# Point defects in crystals that contain antimony: calculated maximum shift of a host atom and defect formation energy

This table covers 14 point defects in crystals that contain antimony. The columns give maximum shift of a host atom and defect formation energy, calculated with PBE using VASP 6.6.1.

| crystal | crystal structure | defect | max. shift of a host atom (Å) | defect formation energy (eV) |
|---|---|---|---|---|
| In3SbAsP | Pm | As-on-In antisite (site 1 of 6), cell of 24 atoms | 0.087 | 1.15 |
| Al2SbAs | R3m | Al-on-As antisite, cell of 28 atoms | 0.109 | 2.95 |
| GeSb2Te4 | R-3m | Te-on-Ge antisite, cell of 28 atoms | 0.113 | 0.21 |
| GaInSb2 | P-4m2 | Ga-on-In antisite, cell of 32 atoms | 0.128 | −0.09 |
| Al2In3Sb3As2 | Imm2 | In-on-Al antisite (next to 2 As and 2 Sb), cell of 30 atoms | 0.152 | 0.19 |
| Ga2In2SbAs3 | Pm | As-on-Ga antisite (next to 4 As), cell of 32 atoms | 0.161 | 1.53 |
| Al4SbAs3 | P-43m | Al-on-As antisite, cell of 32 atoms | 0.194 | 3.14 |
| ScBi2SbTe4Se2 | – | Te vacancy (next to 3 Bi, 2 Sb and 1 Sc), sheet, cell of 19 atoms | 0.296 | 1.90 |
| KSbS2 | C2/c | S-on-Sb antisite, cell of 32 atoms | 0.298 | 1.78 |
| Ga4Sb3As | P3m1 | Ga vacancy (site 3 of 4), cell of 31 atoms | 0.359 | 1.91 |
| AlGaSbAs | R3m | Ga vacancy, cell of 27 atoms | 0.421 | 1.97 |
| AlInSbN | R3m | N vacancy, cell of 27 atoms | 0.960 | 0.00 |
| LaBeSbO | P4/nmm | Be interstitial, cell of 33 atoms | 1.050 | 1.89 |
| Mg6SbAs3 | Cm | O interstitial, cell of 31 atoms | 1.847 | −3.16 |

The O interstitial in Mg6SbAs3 has the largest maximum shift of a host atom in the table, at 1.847 Å. The As-on-In antisite in In3SbAsP has the smallest, at 0.087 Å. Knowing the maximum shift of a host atom of a crystal here says little about its defect formation energy. Each defect is neutral. Its energy is given for atoms exchanged with the pure elements.